**Tabulated transverse speed of sound, linear thermal expansion coefficient at 300 K and elastic constant C12 for crystals that contain platinum**

For 16 crystals that contain platinum, the transverse speed of sound, linear thermal expansion coefficient at 300 K and elastic constant C12 were calculated with PBEsol in Quantum ESPRESSO, and the results are collected in the following table.

```
crystal,transverse speed of sound (km/s),linear thermal expansion at 300 K (×10⁻⁶/K),C12 (GPa)
Ti3Pt (Pm-3n),2.632,9,121
ScPtSb (half-Heusler),2.483,9,94
PtAs2 (Pa-3),2.936,7,72
YPt3 (Cu3Au type),2.289,10,153
LiIn2Pt (Heusler),1.843,16,89
PtWMo2 (P4/mmm),2.898,7,251
ZrPt3 (Cu3Au type),2.612,8,189
TiPtSi (half-Heusler),2.859,6,147
Al3Pt (Pm-3n),2.512,21,116
BaPt2 (cubic Laves),1.876,11,98
K2PtCl4 (P4/mmm),1.561,43,6
LiPt (WC type),2.152,12,135
Pt3Sn (Cu3Au type),1.963,11,195
VPt (P4/mmm),3.271,8,74
Pt3Pb (Cu3Au type),1.646,12,181
YPtSb (half-Heusler),2.347,9,76
```

The transverse speed of sound ranges from 1.561 km/s for K2PtCl4 to 3.271 km/s for VPt. As a rule, though not without exceptions, the crystals with the higher transverse speeds of sound are those with the smaller linear thermal expansion coefficients at 300 K. An exception is provided by Al3Pt and BaPt2. The transverse speed of sound is higher for Al3Pt, at 2.512 km/s compared with 1.876 km/s, yet the linear thermal expansion coefficient at 300 K of Al3Pt is larger, at 21 ×10⁻⁶/K compared with 11 ×10⁻⁶/K.